Table of defect formation energy, outward shift of the neighbours and maximum shift of a host atom for point defects in crystals that contain tantalum

The table below lists 10 point defects in crystals that contain tantalum. For each crystal it gives the defect formation energy, outward shift of the neighbours and maximum shift of a host atom. All values were calculated with SevenNet-0+D3(BJ) in SevenNet 0.13.0.

```
crystal	crystal structure	defect	defect formation energy (eV)	mean outward shift of neighbours (Å)	max. shift of a host atom (Å)
NaTaN2	R-3m	N vacancy, cell of 27 atoms	2.80	0.18	0.2
Li2TaSbO6	R3	Li vacancy (site 1 of 2), cell of 39 atoms	4.28	0.07	0.1
K2TaNbO6	Pmm2	O vacancy (site 4 of 5), cell of 29 atoms	5.02	0.13	0.2
Li2TaPO6	R3	O vacancy (next to 1 P), cell of 39 atoms	5.45	-0.56	0.7
KTaO3	cubic perovskite	O vacancy, cell of 34 atoms	5.69	0.19	0.2
ScTaO4	C2/c	O vacancy (4-fold site), cell of 23 atoms	6.34	-0.05	0.2
Ba2Ta2O7	Imma	Ba vacancy (4-fold site), cell of 43 atoms	7.53	0.07	0.2
Sr2Ta2O7	Fd-3m	Sr vacancy, cell of 43 atoms	8.50	-0.03	0.1
Ba3SrTa2O9	P-3m1	Ta vacancy, cell of 29 atoms	16.75	-0.01	0.5
LiTaO3	R3c	Ta vacancy, cell of 39 atoms	17.89	0.20	0.6
```

We looked for a connection between the outward shift of the neighbours and the defect formation energy. In this table, none is clearly visible. Let us start with the outward shift of the neighbours. The Ta vacancy in LiTaO3 has the largest outward shift of the neighbours in the table, at 0.20 Å. The O vacancy in Li2TaPO6 has the smallest, at −0.56 Å.